**Effective hole mass and volume per atom calculated for crystals that contain caesium**

Calculations with rSCAN, run in VASP, gave the effective hole mass and volume per atom of 6 crystals that contain caesium, which are listed in the table.

| crystal | hole mass (mₑ) | volume per atom (Å³) |
|---|---|---|
| Cs2Na2TeS (P4mm) | 1.1 | 35.187 |
| CsSnI2Br (P4/mmm) | 0.1 | 45.809 |
| CsTlCl3 (Fm-3m) | 0.6 | 34.687 |
| CsPbBrCl2 (P4/mmm) | 0.2 | 37.945 |
| CsO (Immm) | 1.7 | 26.245 |
| CsSr2AsI2 (P-6m2) | 1.0 | 41.295 |

A larger effective hole mass tended to go with a smaller volume per atom in this set. Against this tendency, Cs2Na2TeS had a larger effective hole mass than CsTlCl3 (1.1 mₑ against 0.6 mₑ) but a volume per atom that was larger (35.187 Å³ against 34.687 Å³). The effective hole mass ranged from 0.1 mₑ for CsSnI2Br to 1.7 mₑ for CsO, so these two crystals had the smallest and the largest effective hole mass in the set.